Computed values of maximum shift of a host atom, outward shift of the neighbours and defect formation energy for point defects in crystals that contain oxygen

Listed below are 8 point defects in crystals that contain oxygen with their maximum shift of a host atom, outward shift of the neighbours and defect formation energy, as computed with SevenNet-l3i5 in SevenNet 0.13.0.

```
crystal	crystal structure	defect	max. shift of a host atom (Å)	mean outward shift of neighbours (Å)	defect formation energy (eV)
La2Ti2SiO9	C2/m	Si-on-Ti antisite (site 1 of 2), cell of 28 atoms	0.300	-0.147	1.37
Zr3HfO8	I-42m	Hf-on-Zr antisite (site 1 of 2), cell of 24 atoms	0.036	-0.035	-0.55
NaGaO2	R-3m	O vacancy, cell of 27 atoms	0.054	-0.051	5.57
MgZnO2	P3m1	Mg-on-Zn antisite, cell of 36 atoms	0.033	-0.018	-2.35
NaRhO2	R-3m	Rh-on-Na antisite, −3% biaxial strain in the (0001) plane, cell of 28 atoms	0.142	-0.122	4.37
Ga3PO7	R3m	O vacancy (2-fold site), cell of 32 atoms	0.428	-0.237	4.27
MgZn2O3	I-4m2	Mg-on-Zn antisite, −2.4% biaxial strain in the (001) plane, cell of 30 atoms	0.025	-0.018	-2.35
Mg2Zn3CdO6	P3m1	Zn-on-Cd antisite, cell of 48 atoms	0.119	-0.106	-0.48
```

The table shows a tendency for the outward shift of the neighbours and the maximum shift of a host atom to vary in opposite directions. The 3 crystals that contain zinc have a mean outward shift of the neighbours of -0.047 Å, the others a mean of -0.118 Å.

The defects considered are neutral. Their energies are given with respect to exchange of atoms with the pure elements.